# Computed volume per atom, net spin moment per atom and formation energy of crystals of space group Pmn2_1

Calculated volume per atom, net spin moment per atom and formation energy for 8 crystals of space group Pmn2_1 are given in the table. The calculations used PBE as implemented in VASP. For clarity, the mean atomic mass is derived from the formula and is not a calculated result.

| crystal | volume per atom (Å³) | mean atomic mass (u) | net moment per atom (μB) | formation energy (eV/atom) |
|---|---|---|---|---|
| Cs7CrAs4 | 52.92 | 107 | 0.000 | −0.30 |
| K7MnAs4 | 33.12 | 52 | 0.167 | −0.32 |
| InCoAgSb | 20.31 | 101 | 0.117 | 0.10 |
| Ca2Ni7P4 | 13.46 | 47 | 0.000 | −0.76 |
| Ca2CoNi6P4 | 13.37 | 47 | 0.000 | −0.74 |
| Co2SiGe | 12.41 | 55 | 0.164 | −0.35 |
| MgCoO2 | 12.04 | 29 | 0.750 | −1.65 |
| CrCoP | 11.21 | 47 | 0.000 | −0.59 |

The formation energy ranges from −1.65 eV/atom for MgCoO2 to 0.10 eV/atom for InCoAgSb. Crystals with a higher formation energy tend to have a higher mean atomic mass as well, although the trend is not strict. One departure from the trend: K7MnAs4 has a higher formation energy than Co2SiGe (−0.32 eV/atom versus −0.35 eV/atom), while its mean atomic mass is lower (52 u versus 55 u). PBE usually gives volumes slightly larger than measured, and therefore densities slightly too low.